Using MACE-MPA-0+D3(BJ) as implemented in MACE 0.3.16, we computed the maximum shift of a host atom, outward shift of the neighbours and defect formation energy of 7 indium vacancies in crystals that contain nitrogen. The table below summarizes these values.

| crystal | crystal structure | defect | max. shift of a host atom (Å) | mean outward shift of neighbours (Å) | defect formation energy (eV) |
|---|---|---|---|---|---|
| InAlN2 | Pmc2_1 | In vacancy, cell of 31 atoms | 0.30 | 0.17 | 5.91 |
| Y2InN3 | Immm | In vacancy, cell of 29 atoms | 0.20 | 0.16 | 3.44 |
| ScInN2 | Amm2 | In vacancy (site 3 of 3), cell of 23 atoms | 0.13 | 0.11 | 3.25 |
| InN | wurtzite | In vacancy, cell of 35 atoms | 0.14 | 0.10 | 4.81 |
| Sc3InN4 | I4/mmm | In vacancy, cell of 31 atoms | 0.08 | 0.05 | 4.22 |
| Sc3AlIn2N6 | P4mm | In vacancy (site 2 of 2), cell of 47 atoms | 0.17 | 0.04 | 3.22 |
| GaInN2 | P3m1 | In vacancy, cell of 35 atoms | 0.12 | −0.02 | 4.96 |

Among these crystals, the In vacancy in InAlN2 has the largest outward shift of the neighbours at 0.17 Å, while the In vacancy in GaInN2 has the smallest at −0.02 Å. Crystals with a larger maximum shift of a host atom tend to have a larger outward shift of the neighbours as well. The trend does not hold for the In vacancy in Sc3AlIn2N6 and the In vacancy in ScInN2. Although the maximum shift of a host atom of the In vacancy in Sc3AlIn2N6, 0.17 Å, is larger than that of the In vacancy in ScInN2, 0.13 Å, its outward shift of the neighbours is smaller, at 0.04 Å against 0.11 Å.